The table lists 15 crystals that contain aluminium. For each, it gives the density, mean nearest-neighbour distance and density of states near the Fermi level. The values were calculated with WC in SIESTA.

| crystal | structure | density (g/cm³) | mean nearest-neighbour distance (Å) | DOS within 0.2 eV of the Fermi level (states/eV per atom) |
|---|---|---|---|---|
| AlCu3 | Fm-3m | 7.54 | 2.50 | 0.260 |
| Zn2Al3 | P-3m1 | 4.09 | 2.61 | 0.421 |
| AlGaNi2 | Heusler | 7.46 | 2.49 | 0.423 |
| Al3Ga | Cmmm | 3.81 | 2.83 | 0.389 |
| Al3Pd2 | P-3m1 | 6.08 | 2.55 | 0.244 |
| AlAuSn2 | P-3m1 | 8.30 | 2.75 | 0.397 |
| TaAl3 | I4/mmm | 6.95 | 2.71 | 0.156 |
| AlCu | CsCl type | 5.81 | 2.56 | 0.312 |
| AlGa2BAs2N2 | P3m1 | 5.01 | 1.94 | 0.100 |
| AlCu2Ag | F-43m | 8.00 | 2.60 | 0.261 |
| Al3Sn | Cmmm | 4.27 | 2.99 | 0.455 |
| ZnAl3FeNi3 | P4mm | 6.71 | 2.47 | 0.646 |
| TiAlNi2 | Heusler | 6.40 | 2.53 | 0.853 |
| NbAl3 | I4/mmm | 4.59 | 2.71 | 0.132 |
| MgAlSi | P4/nmm | 2.43 | 2.64 | 0.344 |

The density of states near the Fermi level was highest for TiAlNi2 (0.853 states/eV per atom) and lowest for AlGa2BAs2N2 (0.100 states/eV per atom). Mean nearest-neighbour distance and density of states near the Fermi level showed no clear relation in this table.